Results for crystals that contain calcium: formation energy, band gap and refractive index at 589 nm

Calculations with PBEsol, carried out in GPAW 26.7.0, gave the formation energy, band gap and refractive index at 589 nm of 10 crystals that contain calcium shown in the table.

<table>
<tr><th>crystal</th><th>structure</th><th>formation energy (eV/atom)</th><th>band gap (eV)</th><th>refractive index at 589 nm</th></tr>
<tr><td>CaF2</td><td>fluorite</td><td>−3.938</td><td>7.21</td><td>1.5</td></tr>
<tr><td>Ca4H3F5</td><td>P-43m</td><td>−2.671</td><td>4.70</td><td>1.7</td></tr>
<tr><td>CaHF</td><td>half-Heusler</td><td>−2.247</td><td>4.54</td><td>1.8</td></tr>
<tr><td>Ca4H7F</td><td>P-43m</td><td>−0.995</td><td>0.88</td><td>2.1</td></tr>
<tr><td>CaAg2S2</td><td>P-3m1</td><td>−0.899</td><td>0.75</td><td>3.0</td></tr>
<tr><td>CaWSe4</td><td>I4_1/a</td><td>−0.623</td><td>0.30</td><td>3.2</td></tr>
<tr><td>CaMg2PN</td><td>P4/mmm</td><td>−0.867</td><td>0.27</td><td>3.6</td></tr>
<tr><td>SrCaRu2O6</td><td>P4/mmm</td><td>−1.805</td><td>0.00</td><td>2.0</td></tr>
<tr><td>CaH2</td><td>fluorite</td><td>−0.575</td><td>0.00</td><td>2.2</td></tr>
<tr><td>CaMg2AsN</td><td>P4/mmm</td><td>−0.889</td><td>0.00</td><td>3.8</td></tr>
</table>

The refractive index at 589 nm was highest for CaMg2AsN (3.8) and lowest for CaF2 (1.5). Crystals with a higher refractive index at 589 nm generally had a higher formation energy, although the trend was not strict. Compared with CaH2, CaMg2AsN had a higher refractive index at 589 nm (3.8 against 2.2) but a lower formation energy (−0.889 eV/atom against −0.575 eV/atom), contrary to the trend. Averaged over the 4 crystals that contain fluorine, the refractive index at 589 nm was 1.8, whereas the average over the rest was 3.0.